For 11 crystals of two elements I calculated the density and volume per atom with HSE06, using VASP, and collected the results below. The mean atomic mass column isn't a calculated result. It follows directly from the formula.

```
crystal     structure  density (g/cm³)  volume per atom (Å³)  mean atomic mass (u)
NaH         CsCl type              1.6                  12.7                 12.00
NaF         rock salt              2.8                  12.5                 20.99
ScF3        ReO3 type              2.6                  16.5                 25.49
Mg2Si    antifluorite              2.0                  21.1                 25.56
TiN         rock salt              5.5                   9.3                 30.94
CuCl         wurtzite              4.1                  20.2                 49.50
InP         rock salt              5.9                  20.6                 72.90
CuI         CsCl type              6.2                  25.7                 95.22
TaN         rock salt             15.4                  10.5                 97.48
CsI         CsCl type              4.3                  49.9                129.91
CsAu        CsCl type              6.5                  42.4                164.94
```

The density runs from 1.6 g/cm³ for NaH up to 15.4 g/cm³ for TaN. As a rule, though with exceptions, the density is higher where the mean atomic mass is higher. Mg2Si and NaF go against this. Mg2Si has the higher mean atomic mass of the two (25.56 u against 20.99 u), yet its density is lower: 2.0 g/cm³ against 2.8 g/cm³. The atoms of Mg2Si take up more room than those of NaF (21.1 Å³ against 12.5 Å³ per atom). That alone makes Mg2Si the less dense crystal, even though its atoms are heavier, because density is mean atomic mass over volume per atom. Mean density: 7.4 g/cm³ for the 4 crystals that have the rock-salt structure, 3.9 g/cm³ for all others.